The table lists the density of states near the Fermi level, electron–phonon coupling constant and c-axis phonon-limited resistivity at 300 K of 15 crystals that contain molybdenum. All values were calculated with r2SCAN in the unnamed plane-wave code.

\begin{tabular}{lrrrr}
\hline
crystal & structure & DOS within 0.2 eV of the Fermi level (states/eV per atom) & electron–phonon coupling λ & c-axis phonon-limited resistivity at 300 K (μΩ cm) \\
\hline
Ta3Mo & P4/mmm & 1.08 & 0.820 & 12 \\
Ru3Mo & Cu3Au type & 0.85 & 0.803 & 12 \\
Ti2AlMo & P4/mmm & 0.62 & 0.469 & 40 \\
Ta3Mo2 & R-3m & 0.74 & 0.408 & 13 \\
TaAlMoC & P-6m2 & 0.40 & 0.391 & 81 \\
WMo2 & P4/mmm & 0.49 & 0.370 & 7 \\
WMo2 & I4/mmm & 0.51 & 0.360 & 6 \\
W2Mo3 & I4/mmm & 0.49 & 0.355 & 6 \\
W3Mo & P4/mmm & 0.47 & 0.297 & 5 \\
TaRh6Mo & P-6m2 & 0.70 & 0.296 & 15 \\
TaMoSi & P-62m & 0.32 & 0.294 & 37 \\
TaMo7 & P4/mmm & 0.49 & 0.267 & 7 \\
TaMo3 & P4/mmm & 0.46 & 0.249 & 5 \\
TaWMoP3 & P-6 & 0.30 & 0.237 & 17 \\
MoGe & WC type & 0.36 & 0.177 & 9 \\
\hline
\end{tabular}

- The electron–phonon coupling constant and the density of states near the Fermi level tend to rise together. A larger electron–phonon coupling constant usually comes with a higher density of states near the Fermi level.
- An exception: TaAlMoC has a larger electron–phonon coupling constant than TaRh6Mo (0.391 against 0.296). Its density of states near the Fermi level is lower all the same (0.40 states/eV per atom against 0.70 states/eV per atom).
- Compare TaRh6Mo and TaMoSi. Electron–phonon coupling constant: 0.296 and 0.294. Density of states near the Fermi level: 0.70 states/eV per atom and 0.32 states/eV per atom. Similar electron–phonon coupling constant, different density of states near the Fermi level.
- The highest density of states near the Fermi level belongs to Ta3Mo, at 1.08 states/eV per atom. The lowest density of states near the Fermi level belongs to TaWMoP3, at 0.30 states/eV per atom.